Calculated formation energy, minimum direct gap and mean nearest-neighbour distance for crystals that contain sulfur

For 12 crystals that contain sulfur, the formation energy, minimum direct gap and mean nearest-neighbour distance given below were calculated with r2SCAN+D3(BJ)-ATM using the unnamed code.

| crystal | structure | formation energy (eV/atom) | minimum direct gap (eV) | mean nearest-neighbour distance (Å) |
|---|---|---|---|---|
| Mg2ZnCd2S5 | Imm2 | -1.2196 | 2.559 | 2.430 |
| Mg2Zn2CdS5 | Imm2 | -1.2541 | 2.700 | 2.396 |
| ZnAg2SnS4 | I-4 | -0.5491 | 0.975 | 2.392 |
| MgZnS2 | Pmc2_1 | -1.3598 | 3.358 | 2.355 |
| Zn4SeS3 | P3m1 | -0.9721 | 2.220 | 2.337 |
| Ta2S5 | C2/c | -1.0032 | 0.713 | 2.305 |
| BaZnSO | Cmcm | -2.1104 | 3.022 | 2.278 |
| V2Pd3S8 | P-3m1 | -0.7369 | 1.526 | 2.180 |
| CaSO4 | Cmcm | -2.4477 | 7.491 | 1.621 |
| TeH2C6S2I2 | P-1 | 0.2322 | 0.798 | 1.517 |
| H6C8S | P2_1 | -0.0620 | 2.891 | 1.200 |
| H16C11S2 | P-1 | -0.1199 | 1.969 | 1.178 |

CaSO4 has the largest minimum direct gap in the table, 7.491 eV, and Ta2S5 the smallest, 0.713 eV. Comparing any two crystals, the one with the larger minimum direct gap usually has the lower formation energy. The tendency does not hold for H6C8S and Ta2S5. Although H6C8S has the larger minimum direct gap, 2.891 eV compared with 0.713 eV, its formation energy of -0.0620 eV/atom is higher than the -1.0032 eV/atom of Ta2S5.